Calculated density of states near the Fermi level and mean nearest-neighbour distance for a set of films that contain aluminium

We report density of states near the Fermi level and mean nearest-neighbour distance of 10 films that contain aluminium, all computed with PBE using VASP.

```
crystal         crystal structure                     film  DOS within 0.2 eV of the Fermi level (states/eV per atom)  mean nearest-neighbour distance (Å)
TaAl(010)                    Cmmm                   19.0 Å                                                       0.55                               2.8045
TiAl2(001)               I4_1/amd                   12.0 Å                                                       0.49                               2.7335
AlAg(11-20)               WC type                    7.4 Å                                                       0.34                               2.7152
Al3InCu(001)                    –  12 Å, In at the surface                                                       0.46                               2.6695
TiAl6W(010)                  C2/m                    9.5 Å                                                       0.53                               2.6669
Ti3Al2Mo5(010)                  –  12 Å, Al at the surface                                                       0.96                               2.6551
LaAl3Cu(100)                 I4mm                    8.6 Å                                                       0.63                               2.6329
AlRuW(11-20)                 P3m1                    7.1 Å                                                       0.84                               2.5638
AlCo2Pt(110)                    –   8 Å, Pt at the surface                                                       1.23                               2.4924
Ti2AlC(10-10)            P6_3/mmc                   13.3 Å                                                       0.59                               2.2690
```

Among these crystals, TaAl(010) shows the largest mean nearest-neighbour distance and Ti2AlC(10-10) the smallest, with 2.8045 Å and 2.2690 Å. Mean nearest-neighbour distance and density of states near the Fermi level tend to move in opposite directions across the table. Counter to this, the density of states near the Fermi level of TaAl(010) (0.55 states/eV per atom) is higher than that of Al3InCu(001) (0.46 states/eV per atom), although TaAl(010) has the larger mean nearest-neighbour distance (2.8045 Å against 2.6695 Å). Similar mean nearest-neighbour distance (2.6695 Å for Al3InCu(001), 2.6551 Å for Ti3Al2Mo5(010)) does not imply similar density of states near the Fermi level here: 0.46 states/eV per atom against 0.96 states/eV per atom.